The table lists the shear modulus, longitudinal speed of sound and elastic constant C13 of 7 crystals that contain silver, calculated with PET-OMat-S in UPET 0.3.1.

```
crystal      structure  shear modulus (GPa)  longitudinal speed of sound (km/s)  C13 (GPa)
ZnAg2GeTe4         I-4                 15.1                               3.250       33.4
AgGaS2           I-42d                 20.2                               4.386       51.4
NiAgRu2           R-3m                 84.7                               5.325      106.7
NiAgAu4Sn6        P3m1                 20.1                               3.085       52.5
CuAg2O2           R-3m                 21.9                               4.259       93.2
Co3NiCu8Ag4       P3m1                 46.1                               4.577       81.8
Nb2Ni3Ag          R-3m                 68.2                               5.430      129.2
```

Across the table, the shear modulus and the elastic constant C13 mostly increased together. The tendency did not hold for AgGaS2 compared with NiAgAu4Sn6: with a higher shear modulus (20.2 GPa against 20.1 GPa), AgGaS2 had a lower elastic constant C13, 51.4 GPa against 52.5 GPa. A mean shear modulus of 54.8 GPa was found for the 4 crystals that contain nickel, and one of 19.1 GPa for the rest.